Effective electron mass, mean nearest-neighbour distance, minimum direct gap and effective hole mass of crystals of three elements

Below are 10 crystals of three elements. Their effective electron mass, mean nearest-neighbour distance, minimum direct gap and effective hole mass were calculated using revPBE+D3(BJ) as implemented in Quantum ESPRESSO.

```
crystal             electron mass (mₑ)  mean nearest-neighbour distance (Å)  minimum direct gap (eV)  hole mass (mₑ)
CdPbI4 (P3m1)                      0.5                               3.1177                     2.29           0.906
K3Ca2Cl7 (I4/mmm)                  0.5                               2.8156                     5.29           2.271
Rb3Ca2Cl7 (I4/mmm)                 0.5                               2.8654                     5.40           2.368
SiGeO4 (Cmmm)                      0.3                               1.8102                     3.10           1.312
MgZnO2 (R-3m)                      0.3                               2.1128                     2.39           1.177
GaB3P4 (P-43m)                     0.2                               2.0231                     0.31           0.239
BeHgS2 (R3m)                       0.2                               2.1714                     0.87           0.375
InAlN2 (R3m)                       0.1                               1.9458                     0.88           0.364
MgHgS2 (R3m)                       0.1                               2.4582                     0.93           0.336
GaInN2 (P3m1)                      0.1                               1.9977                     0.39           0.179
```

The minimum direct gap ranges from 0.31 eV for GaB3P4 to 5.40 eV for Rb3Ca2Cl7. On the whole, the minimum direct gap is larger where the effective hole mass is larger. The tendency does not hold for BeHgS2 against MgHgS2: the effective hole mass is larger for BeHgS2 (0.375 mₑ against 0.336 mₑ), whereas its minimum direct gap is smaller (0.87 eV against 0.93 eV).